**Distance to the site's neighbours, change in volume per atom and substitution energy for a set of tellurium-doped crystals**

The table below lists distance to the site's neighbours, change in volume per atom and substitution energy for 11 tellurium-doped crystals, all calculated at the PET-OMat-S+D3(BJ) level with UPET 0.3.1.

| crystal | crystal structure | defect | mean distance to neighbours (Å) | change in volume (%) | substitution energy (eV) |
|---|---|---|---|---|---|
| Na3Bi | Fm-3m | Te-doped, cell of 32 atoms | 3.259 | 0.2 | -1.2 |
| In3SbP2 | P3m1 | Te-doped, cell of 24 atoms | 2.866 | 0.5 | -0.5 |
| Se | P3_221 | Te-doped, cell of 27 atoms | 2.623 | 1.0 | 0.0 |
| BiSe | P-3m1 | Te-doped, cell of 36 atoms | 3.051 | 0.9 | 0.3 |
| SnSe2 | CdI2 type | Te-doped, cell of 27 atoms | 2.916 | 0.2 | 0.5 |
| Cu2ZnSnSe4 | I-42m | Te-doped, cell of 40 atoms | 2.610 | 1.1 | 0.5 |
| Ga4Se3S | P3m1 | Te-doped, cell of 32 atoms | 2.617 | 1.6 | 0.7 |
| Ga3InS4 | P3m1 | Te-doped, cell of 32 atoms | 2.617 | 2.9 | 1.0 |
| W2Se3S | P3m1 | Te-doped, cell of 24 atoms | 2.706 | 3.3 | 1.3 |
| MgZnCdS3 | P3m1 | Te-doped, cell of 24 atoms | 2.774 | 3.5 | 1.4 |
| W2SeS3 | P3m1 | Te-doped, cell of 24 atoms | 2.706 | 3.3 | 1.4 |

The 5 crystals that contain sulfur have a mean substitution energy of 1.2 eV, and the others one of -0.1 eV. Crystals with a higher substitution energy mostly have a larger change in volume per atom as well, though not in every case. Against this trend, Te-doped SnSe2 has a higher substitution energy than Te-doped Se (0.5 eV and 0.0 eV), but its change in volume per atom of 0.2 % is smaller than the 1.0 % of Te-doped Se.

Defect energies are given for neutral defects, with atoms exchanged with the pure elements.